**Computed band gaps of selected crystals that contain aluminium**

For 8 crystals that contain aluminium, the band gaps given below were obtained from G0W0@LDA calculations performed in ABINIT. Geometries were taken from a prior relaxation with r2SCAN. Unlike the other quantities, the mean atomic mass is obtained from the formula rather than from the calculations.

| crystal | mean atomic mass (u) | band gap (eV) |
|---|---|---|
| AlN (wurtzite) | 20.49 | 5.92 |
| GaAlN2 (P3m1) | 31.18 | 4.36 |
| AlCuF4 (P-43m) | 27.75 | 4.12 |
| AlAgS2 (P6_3/mmc) | 49.74 | 2.85 |
| AlP (wurtzite) | 28.98 | 2.77 |
| AlP (zinc blende) | 28.98 | 2.38 |
| Al2InAs3 (P3m1) | 65.59 | 1.16 |
| AlIn2AsP2 (P3m1) | 65.58 | 0.88 |

Among the entries, the largest band gap belongs to AlN, at 5.92 eV, and the smallest to AlIn2AsP2, at 0.88 eV. A higher mean atomic mass generally goes with a smaller band gap in this set. AlAgS2 and AlP (zinc blende) depart from this tendency. AlAgS2 has the higher mean atomic mass (49.74 u against 28.98 u), yet its band gap (2.85 eV) is larger than that of AlP (zinc blende) (2.38 eV). The mean band gap is 2.01 eV among the 3 crystals that contain phosphorus and 3.68 eV among the remainder.